The values in the table were obtained from r2SCAN calculations in VASP and cover the longitudinal speed of sound, transverse speed of sound, elastic constant C11 and maximum atomic spin moment of 7 crystals with the rock-salt structure.

| crystal | longitudinal speed of sound (km/s) | transverse speed of sound (km/s) | C11 (GPa) | max. spin moment of an atom (μB) |
|---|---|---|---|---|
| MnS | 5.80 | 3.34 | 131.46 | 4.50 |
| NdS | 5.25 | 2.59 | 206.37 | 3.00 |
| EuO | 4.70 | 2.69 | 217.23 | 6.53 |
| NdSe | 4.50 | 2.10 | 172.88 | 3.05 |
| CrTe | 4.18 | 2.32 | 139.67 | 3.95 |
| EuSe | 3.70 | 2.22 | 123.33 | 6.55 |
| EuTe | 3.20 | 1.91 | 95.15 | 6.57 |

Across the table, the longitudinal speed of sound was generally higher for crystals whose transverse speed of sound was higher. Comparing EuO with NdS went against the tendency: the transverse speed of sound of EuO was higher (2.69 km/s against 2.59 km/s), yet its longitudinal speed of sound was lower (4.70 km/s against 5.25 km/s).